Crystals that contain chlorine compared by volume per atom and density

Values of volume per atom and density were computed with PBE in VASP for 12 crystals that contain chlorine. They are listed below. The column of mean atomic mass is derived from the formula of each crystal rather than calculated.

```
crystal         structure  volume per atom (Å³)  density (g/cm³)  mean atomic mass (u)
Be3Cl            P4_2/mmc                 21.01             1.24                  15.6
Be2Cl              P6/mmm                 16.95             1.75                  17.8
ScCl5              P6/mmm                 25.36             2.42                  37.0
KCl                  P4mm                 28.29             2.19                  37.3
ScCl               P4/mmm                 17.48             3.82                  40.2
MnCl3               Fm-3m                 19.82             3.38                  40.3
PdCl4                Pnnm                 27.54             2.99                  49.6
CdCl3               Pm-3n                 21.30             4.26                  54.7
Mg3PtCl             Pm-3m                 20.45             4.93                  60.7
MgAuCl3  cubic perovskite                 26.13             4.16                  65.5
PbBiCl5                P1                 34.35             4.10                  84.8
In4Cl               Pm-3m                 37.27             4.41                  98.9
```

There is a tendency for the mean atomic mass to be higher in crystals whose density is higher. The trend is broken by ScCl and PdCl4. With 3.82 g/cm³, ScCl has a higher density than PdCl4 with 2.99 g/cm³, but the mean atomic mass of ScCl (40.2 u) is lower than that of PdCl4 (49.6 u).

Although the atoms of PdCl4 are heavier on average, PdCl4 is less dense than ScCl. This is because its volume per atom, 27.54 Å³, is larger than that of ScCl, 17.48 Å³, by a greater factor. The highest density in the table is that of Mg3PtCl, 4.93 g/cm³, and the lowest is that of Be3Cl, 1.24 g/cm³.